For 11 crystals that contain boron, the mean nearest-neighbour distance, degree of spin polarisation near the Fermi level and density were calculated with r2SCAN in VASP 6.6.1 and are given in the table.

```json
[
  {"crystal": "GdRh3B", "structure": "Pm-3m", "mean nearest-neighbour distance (Å)": 2.2729, "degree of spin polarisation (%)": 17.8, "density (g/cm³)": 10.7},
  {"crystal": "Fe2B", "structure": "I4/mcm", "mean nearest-neighbour distance (Å)": 2.1537, "degree of spin polarisation (%)": 52.6, "density (g/cm³)": 7.4},
  {"crystal": "FeCo2NiB4", "structure": "Pm", "mean nearest-neighbour distance (Å)": 1.9508, "degree of spin polarisation (%)": 6.6, "density (g/cm³)": 7.4},
  {"crystal": "FeCo2NiB4", "structure": "Amm2", "mean nearest-neighbour distance (Å)": 1.9450, "degree of spin polarisation (%)": 6.4, "density (g/cm³)": 7.4},
  {"crystal": "Fe2MoB4", "structure": "Immm", "mean nearest-neighbour distance (Å)": 1.9504, "degree of spin polarisation (%)": 31.0, "density (g/cm³)": 7.2},
  {"crystal": "AlInFe4B4", "structure": "Cmmm", "mean nearest-neighbour distance (Å)": 2.0213, "degree of spin polarisation (%)": 34.8, "density (g/cm³)": 7.0},
  {"crystal": "FeB", "structure": "Cmcm", "mean nearest-neighbour distance (Å)": 1.9626, "degree of spin polarisation (%)": 48.9, "density (g/cm³)": 6.9},
  {"crystal": "Mn4AlInB4", "structure": "Cmmm", "mean nearest-neighbour distance (Å)": 2.0632, "degree of spin polarisation (%)": 54.2, "density (g/cm³)": 6.4},
  {"crystal": "MnB2", "structure": "P6/mmm", "mean nearest-neighbour distance (Å)": 1.9240, "degree of spin polarisation (%)": 51.6, "density (g/cm³)": 5.3},
  {"crystal": "EuB6", "structure": "Pm-3m", "mean nearest-neighbour distance (Å)": 1.8690, "degree of spin polarisation (%)": 92.7, "density (g/cm³)": 5.0},
  {"crystal": "TiBO3", "structure": "R-3c", "mean nearest-neighbour distance (Å)": 1.5179, "degree of spin polarisation (%)": 100.0, "density (g/cm³)": 3.8}
]
```

Degree of spin polarisation near the Fermi level ranges from 6.4 % for FeCo2NiB4 (Amm2) to 100.0 % for TiBO3. On the whole, as degree of spin polarisation near the Fermi level rises, density falls, with some departures.

Fe2B and AlInFe4B4 do not fit. The degree of spin polarisation near the Fermi level is higher for Fe2B (52.6 % against 34.8 %), while the density of Fe2B is higher (7.4 g/cm³ against 7.0 g/cm³). For the 6 crystals that contain iron, the mean degree of spin polarisation near the Fermi level is 30.1 %, against 63.3 % for the others.